# Calculated values of elastic constant C12 and formation energy for crystals that contain yttrium

I computed the elastic constant C12 and formation energy of 8 crystals that contain yttrium at the PET-OMat-S level with UPET 0.3.1, and the table below summarizes the values.

| crystal | structure | C12 (GPa) | formation energy (eV/atom) |
|---|---|---|---|
| YIn4N5 | I4/mmm | 57.07 | -0.1499 |
| SrY2Si2 | P4mm | 6.23 | -0.2742 |
| YPbBi2 | P4/mmm | 33.24 | -0.3388 |
| LaYAu2Bi4 | P4mm | 41.30 | -0.5715 |
| YScSi | I4/mmm | 46.58 | -0.6643 |
| GdYPt2Pb2 | R3m | 68.72 | -0.8146 |
| YGaN2 | R3m | 71.61 | -0.8307 |
| Y2Se2S | P-6m2 | 69.44 | -1.7331 |

There is a general tendency for the elastic constant C12 to be lower when the formation energy is higher. For YIn4N5 and YPbBi2, the trend is reversed: YIn4N5 has the higher formation energy of the two (-0.1499 eV/atom and -0.3388 eV/atom), but the elastic constant C12 of YIn4N5 (57.07 GPa) is higher than that of YPbBi2 (33.24 GPa). In this set, the elastic constant C12 is highest for YGaN2 and lowest for SrY2Si2.